Listed below are 15 point defects in crystals that contain zinc together with their maximum shift of a host atom and defect formation energy. These quantities were computed at the PBE level, and Quantum ESPRESSO was used for all calculations.

```
crystal	crystal structure	defect	max. shift of a host atom (Å)	defect formation energy (eV)
ZnGa2O4	spinel	Ga vacancy, cell of 27 atoms	0.200	8.639
MgZn3O4	Pm	Mg vacancy, cell of 31 atoms	0.384	7.926
MgZnF4	Cmmm	F vacancy (next to 2 Mg and 1 Zn), −2% biaxial strain in the (001) plane, cell of 23 atoms	0.459	5.814
CaZnF4	I4_1/a	F vacancy, cell of 23 atoms	0.304	5.457
K2MgZnF6	Fm-3m	Cu interstitial, cell of 31 atoms	1.210	4.860
MgZnO2	R3m	O vacancy (next to 1 Mg and 3 Zn), +3% biaxial strain in the (0001) plane, cell of 27 atoms	0.122	4.310
Zn3CdO4	P3m1	Cd vacancy, cell of 31 atoms	0.222	4.198
Zn4SeS3	P3m1	Zn vacancy (site 4 of 4), cell of 31 atoms	0.099	3.862
Zn2SeS	P-4m2	Zn vacancy, +3% biaxial strain in the (001) plane, cell of 31 atoms	0.097	3.594
ZnCdSeS	Pmm2	Cd interstitial, cell of 33 atoms	0.301	2.660
MgZn3Cd2O6	P3m1	Zn interstitial, cell of 37 atoms	0.322	1.729
ZnHgSeS	R3m	S vacancy, cell of 27 atoms	0.651	1.325
Zn4CdTeS4	R3m	Te-on-S antisite (site 4 of 4), cell of 30 atoms	0.280	0.694
Zn3Te2Se	Cmc2_1	Te-on-Se antisite, cell of 24 atoms	0.146	0.506
Zn5Cd	P-6m2	Zn vacancy (site 2 of 3), cell of 23 atoms	0.323	0.161
```

The maximum shift of a host atom ranges from 0.097 Å for the Zn vacancy in Zn2SeS to 1.210 Å for the Cu interstitial in K2MgZnF6. For the crystals in the table, the defect formation energy gives no clear indication of the maximum shift of a host atom. When the crystals are grouped, the 3 that contain fluorine show a mean maximum shift of a host atom of 0.658 Å, while the remainder show 0.262 Å.

The energies reported for the defects, which are all neutral, correspond to the exchange of atoms with the pure elements.